Transverse speed of sound and Young's modulus across crystals of space group Cc

Listed are 17 crystals of space group Cc with their transverse speed of sound and Young's modulus, as calculated with MACE-MPA-0 in MACE.

| crystal | transverse speed of sound (km/s) | Young's modulus (GPa) |
|---|---|---|
| AlP3O9 | 4.647 | 139.2 |
| Al3AsP2 | 3.893 | 110.8 |
| ScBS2O | 3.789 | 112.0 |
| Al2Ga2CO4 | 3.609 | 125.4 |
| NbSbO5 | 3.474 | 169.9 |
| Mg2SiSnO6 | 3.451 | 120.7 |
| TiSiN2O | 3.418 | 85.3 |
| ScAlInN3 | 3.377 | 140.5 |
| SiSnN2O | 3.273 | 109.5 |
| YMg2PO6 | 3.194 | 101.7 |
| SrGa2O4 | 2.807 | 91.0 |
| Ni3PdGe4 | 2.376 | 123.4 |
| SnSiO4 | 2.227 | 38.2 |
| MgAgAsS3 | 1.942 | 36.4 |
| CuAgAsS3 | 1.826 | 40.8 |
| Li2HgSiTeSe3 | 1.580 | 30.8 |
| Ca2MgTe3 | 1.555 | 21.8 |

Of the crystals listed, NbSbO5 has the highest Young's modulus (169.9 GPa) and Ca2MgTe3 the lowest Young's modulus (21.8 GPa). A higher Young's modulus generally goes with a higher transverse speed of sound in this set. One exception is ScAlInN3 compared with Al3AsP2: its Young's modulus is higher (140.5 GPa against 110.8 GPa), but its transverse speed of sound is lower (3.377 km/s against 3.893 km/s). Of the crystals listed, 4 contain aluminium. Their mean Young's modulus is 129.0 GPa, compared with 83.2 GPa for the others.